Volume per atom, transverse speed of sound and Young's modulus of crystals of three elements from calculation

Using SevenNet-0+D3(BJ) in SevenNet 0.13.0, we calculated the volume per atom, transverse speed of sound and Young's modulus of 9 crystals of three elements, which the table below summarizes.

```
crystal         structure  volume per atom (Å³)  transverse speed of sound (km/s)  Young's modulus (GPa)
KNbO3                 R3m                13.345                             2.583                   82.9
KTaO3                Cmmm                13.552                             3.078                  161.2
GaCuS2               Ama2                18.437                             2.253                   61.4
HfGeO4                 Pc                10.544                             3.161                  217.0
BaHfS3   cubic perovskite                24.481                             2.485                   89.8
NaLi7F8             Fm-3m                 8.608                             3.838                   97.8
SiGe5N8             F-43m                 9.756                             4.779                  355.6
Sr2I2O               Cmmm                30.059                             1.755                   39.5
MgNb2O6          P2_12_12                11.553                             3.264                  138.8
```

- A higher Young's modulus is, in most cases, accompanied by a higher transverse speed of sound.
- Compared with NaLi7F8, KTaO3 has a higher Young's modulus (161.2 GPa against 97.8 GPa) but a lower transverse speed of sound (3.078 km/s against 3.838 km/s), contrary to the trend.
- Values of the Young's modulus lie between 39.5 GPa, for Sr2I2O, and 355.6 GPa, for SiGe5N8.